Mean nearest-neighbour distance and density for a set of crystals of space group P2_1/c

The table below lists the calculated mean nearest-neighbour distance and density of 7 crystals of space group P2_1/c, obtained with SevenNet-l3i5+D3(BJ) in SevenNet.

| crystal | mean nearest-neighbour distance (Å) | density (g/cm³) |
|---|---|---|
| BiSbO4 | 2.00 | 7.4 |
| HfTiO4 | 1.98 | 7.0 |
| CuTe2Cl | 2.44 | 5.7 |
| ZrO2 | 2.11 | 5.7 |
| ZrHfO4 | 2.09 | 7.2 |
| NbNO | 2.02 | 6.2 |
| Se3Cl2 | 2.33 | 4.1 |

If the rows are compared pairwise, the one with the larger mean nearest-neighbour distance usually has the lower density. Against the tendency, BiSbO4 combines a larger mean nearest-neighbour distance than HfTiO4 (2.00 Å against 1.98 Å) with a density that is higher (7.4 g/cm³ against 7.0 g/cm³).